### Density of states near the Fermi level, net spin moment per atom and work function of films with (110) faces

The table lists density of states near the Fermi level, net spin moment per atom and work function for 12 films with (110) faces, calculated with LDA in CP2K. All structures had been relaxed with PBEsol before these calculations.

\begin{tabular}{lrrrrr}
\hline
crystal & crystal structure & film & DOS within 0.2 eV of the Fermi level (states/eV per atom) & net moment per atom (μB) & work function (eV) \\
\hline
Ti8Mn4C3O3(110) & – & 7 Å, Mn at the surface & 0.80 & 0.7 & 3.09 \\
TiVN2(110) & P4/mmm & 6.2 Å & 0.66 & 0.1 & 3.79 \\
Mn2ZnAl(110) & P4/mmm & 7.7 Å & 0.86 & 1.4 & 4.47 \\
MnCo2Sb(110) & Heusler & 4.2 Å & 1.31 & 1.4 & 4.26 \\
MnAl(110) & P4/mmm & 11.6 Å & 0.75 & 1.3 & 4.72 \\
Mn2CdSi(110) & P4/mmm & 5.8 Å & 0.86 & 1.4 & 4.46 \\
TiCo2Sn(110) & Heusler & 6.4 Å & 0.72 & 0.0 & 4.57 \\
Ti8V4C3O3(110) & – & 7 Å, V at the surface & 0.78 & 0.4 & 3.65 \\
MnNi2Sb(110) & Heusler & 6.3 Å & 0.71 & 1.1 & 4.53 \\
MnGa(110) & P4/mmm & 3.8 Å & 1.10 & 1.7 & 4.50 \\
MnNi2Sn(110) & Heusler & 6.3 Å & 0.56 & 1.1 & 4.62 \\
CoNiSi2(110) & Pmm2 & 6.5 Å & 0.61 & 0.0 & 5.04 \\
\hline
\end{tabular}

The 8 crystals that contain manganese have a mean net spin moment per atom of 1.3 μB, the others one of 0.1 μB. The net spin moment per atom and the density of states near the Fermi level largely follow each other: a larger net spin moment per atom usually comes with a higher density of states near the Fermi level. Against this tendency, MnNi2Sn(110) has a larger net spin moment per atom than TiCo2Sn(110) (1.1 μB against 0.0 μB) and still a lower density of states near the Fermi level (0.56 states/eV per atom against 0.72 states/eV per atom). MnNi2Sb(110) is a further exception: its net spin moment per atom is larger than that of Ti8V4C3O3(110) (1.1 μB against 0.4 μB), yet its density of states near the Fermi level is lower (0.71 states/eV per atom against 0.78 states/eV per atom).